# How crystals that contain oxygen compare in refractive index and birefringence

Each of the 12 crystals that contain oxygen in this table has its refractive index and birefringence from an r2SCAN calculation run in the unnamed code.

\begin{tabular}{lrr}
\hline
crystal & long-wavelength refractive index & birefringence, extraordinary less ordinary index \\
\hline
CaTiO3 (R3c) & 2.286 & -0.0876 \\
SrAlGaGe2O8 (P3) & 1.653 & -0.0021 \\
YClO (P4/nmm) & 1.995 & -0.0691 \\
HfZn2SnO6 (R3) & 2.075 & -0.1060 \\
MgO2 (Pa-3) & 1.688 & 0.0000 \\
BaSrZr2O6 (I-42m) & 2.091 & 0.0205 \\
BaPb3O4 (I4mm) & 2.314 & -0.1586 \\
Rb2KTa3O9 (P3m1) & 2.199 & -0.0340 \\
SrGa2Ge2O8 (P-3) & 1.684 & -0.0018 \\
SiO2 (P6\_522) & 1.391 & 0.0047 \\
Na2WO4 (spinel) & 1.653 & 0.0000 \\
TiO2 (P4\_2/nmc) & 2.662 & -0.4258 \\
\hline
\end{tabular}

Of all the crystals listed, TiO2 has the highest refractive index (2.662) and SiO2 the lowest refractive index (1.391). Sorting the table by birefringence reveals a broad trend: crystals with a higher birefringence mostly have a lower refractive index. One pair that goes against it is BaSrZr2O6 and SrAlGaGe2O8. Although BaSrZr2O6 has the higher birefringence, 0.0205 compared with -0.0021, its refractive index of 2.091 is higher than the 1.653 of SrAlGaGe2O8.